Band gaps for a set of crystals of space group P4/nmm that contain oxygen

Calculations with r2SCAN in GPAW provide the band gaps of the 8 crystals of space group P4/nmm that contain oxygen shown in the table below. Relaxation of the crystal structures was carried out in advance with PBEsol. The mean atomic mass given in the table is not a result of the calculations but follows directly from the formula.

<table>
<tr><th>crystal</th><th>mean atomic mass (u)</th><th>band gap (eV)</th></tr>
<tr><td>ZnPbO2</td><td>76.14</td><td>0.691</td></tr>
<tr><td>RbNaO</td><td>41.49</td><td>1.330</td></tr>
<tr><td>RbAgO</td><td>69.78</td><td>0.776</td></tr>
<tr><td>RbLiO</td><td>36.14</td><td>1.511</td></tr>
<tr><td>WO3</td><td>57.96</td><td>0.929</td></tr>
<tr><td>Li2TiGeO5</td><td>23.82</td><td>4.118</td></tr>
<tr><td>RbTlO</td><td>101.95</td><td>0.905</td></tr>
<tr><td>RbKO</td><td>46.85</td><td>2.065</td></tr>
</table>

Crystals with a higher mean atomic mass tend, on the whole, to have a smaller band gap. RbTlO departs from this tendency. Its mean atomic mass is higher than that of ZnPbO2 (101.95 u against 76.14 u), yet its band gap is larger (0.905 eV against 0.691 eV). At the extremes of the table are Li2TiGeO5, whose band gap of 4.118 eV is the largest band gap listed, and ZnPbO2, whose band gap of 0.691 eV is the smallest band gap.